The table below lists the band gap, density and lattice parameter a of 7 crystals of space group P-43m that contain nitrogen, all calculated with AM05 in VASP.

| crystal | band gap (eV) | density (g/cm³) | a (Å) |
|---|---|---|---|
| GaAl3N4 | 3.331 | 4.01 | 4.406 |
| ScAl3N4 | 3.183 | 3.32 | 4.500 |
| ScB3N4 | 2.802 | 3.58 | 3.954 |
| ScGa3N4 | 2.444 | 5.34 | 4.587 |
| Sc3GaN4 | 1.987 | 3.99 | 4.767 |
| Y3GaN4 | 0.415 | 5.06 | 5.051 |
| GaSb3N4 | 0.000 | 6.22 | 5.080 |

- The band gap is largest for GaAl3N4, at 3.331 eV, and smallest for GaSb3N4, at 0.000 eV.
- Crystals with a larger band gap mostly have a smaller lattice parameter a, although this is a tendency rather than a strict rule.
- Compare GaAl3N4 with ScB3N4. Although GaAl3N4 has the larger band gap of the two (3.331 eV against 2.802 eV), its lattice parameter a of 4.406 Å is larger than the 3.954 Å of ScB3N4.
- In the series ScB3N4 2.802 eV, ScAl3N4 3.183 eV, ScGa3N4 2.444 eV, one element moves down its group of the periodic table, but the band gap neither rises nor falls all the way.
- If we take only the 4 crystals that contain scandium, we find a mean band gap of 2.604 eV, compared with 1.249 eV for all others.